Collected below are the formation energy and band gap of 9 crystals of space group P1, obtained from PBEsol calculations carried out with the unnamed code.

<table>
<tr><th>crystal</th><th>formation energy (eV/atom)</th><th>band gap (eV)</th></tr>
<tr><td>HfSi4Ge3O16</td><td>−2.431</td><td>4.4</td></tr>
<tr><td>Mg4AlIn3P4O20</td><td>−2.355</td><td>3.3</td></tr>
<tr><td>TaNb3O10</td><td>−2.751</td><td>2.7</td></tr>
<tr><td>Al2GaInN4</td><td>−0.832</td><td>1.6</td></tr>
<tr><td>B3P2C6N</td><td>0.148</td><td>1.5</td></tr>
<tr><td>AlGaInP3</td><td>−0.378</td><td>1.3</td></tr>
<tr><td>AlGa2In3As6</td><td>−0.263</td><td>0.2</td></tr>
<tr><td>La2AuPt3SiSn3</td><td>−0.814</td><td>0.0</td></tr>
<tr><td>Co3Cu2Ag2Rh</td><td>0.274</td><td>0.0</td></tr>
</table>

Where the band gap is larger, the formation energy is usually lower. Counter to this trend, the band gap of B3P2C6N (1.5 eV) is larger than that of La2AuPt3SiSn3 (0.0 eV), and yet the formation energy of B3P2C6N (0.148 eV/atom) is higher than that of La2AuPt3SiSn3 (−0.814 eV/atom). Of the crystals listed, Co3Cu2Ag2Rh has the highest formation energy, at 0.274 eV/atom, and TaNb3O10 the lowest, at −2.751 eV/atom. Splitting the table, one finds a mean formation energy of −2.512 eV/atom among the 3 crystals that contain oxygen and of −0.311 eV/atom among the others.